# Calculated electron affinity and band gap of films with (110) faces

For 16 films with (110) faces, the electron affinity and band gap given below were calculated with PBE0@PBE, using GPAW. Before these calculations, the structures had been relaxed with LDA.

| crystal | crystal structure | film | electron affinity (eV) | band gap (eV) |
|---|---|---|---|---|
| CaF2(110) | fluorite | 15.1 Å | 0.5 | 8.4 |
| CsCl(110) | – | 8 Å, Cs at the surface | 0.5 | 6.3 |
| CsRb2Cl3(110) | – | 8 Å, Rb at the surface | 0.7 | 6.3 |
| BaS(110) | rock salt | 4.4 Å | 1.0 | 4.0 |
| SiC(110) | zinc blende | 6.1 Å, H-capped | 2.1 | 4.1 |
| SiO2(110) | – | 12 Å, O at the surface | 3.0 | 6.6 |
| Ta2O5(110) | Cmmm | 11.0 Å | 3.1 | 5.0 |
| In5Bi2Sb3(110) | – | 11 Å, Bi at the surface | 3.1 | 1.7 |
| GaN(110) | zinc blende | 7.9 Å | 3.4 | 3.6 |
| InSb(110) | – | 11 Å, Sb at the surface | 3.4 | 1.7 |
| InP(110) | zinc blende | 12.4 Å | 3.5 | 2.5 |
| SiS2(110) | I-42d | 9.5 Å | 3.6 | 4.2 |
| In5Sb3As2(110) | – | 11 Å, As at the surface | 3.7 | 1.6 |
| In5Sb3P2(110) | – | 11 Å, P at the surface | 3.9 | 1.4 |
| ZnGeAs2(110) | I-42d | 7.9 Å | 4.0 | 1.6 |
| CsAg2Cl3(110) | – | 8 Å, Ag at the surface | 5.5 | 2.8 |

The band gap tends to fall as the electron affinity rises across the table. Contrary to this tendency, the band gap of SiS2(110) (4.2 eV) is larger than that of In5Bi2Sb3(110) (1.7 eV), even though the electron affinity of SiS2(110) (3.6 eV) is larger than that of In5Bi2Sb3(110) (3.1 eV). Ta2O5(110) and BaS(110) also run counter to the tendency. Although Ta2O5(110) has the larger electron affinity, at 3.1 eV compared with 1.0 eV, its band gap of 5.0 eV is larger than the 4.0 eV of BaS(110). The largest and smallest values of the band gap are those of CaF2(110) (8.4 eV) and In5Sb3P2(110) (1.4 eV).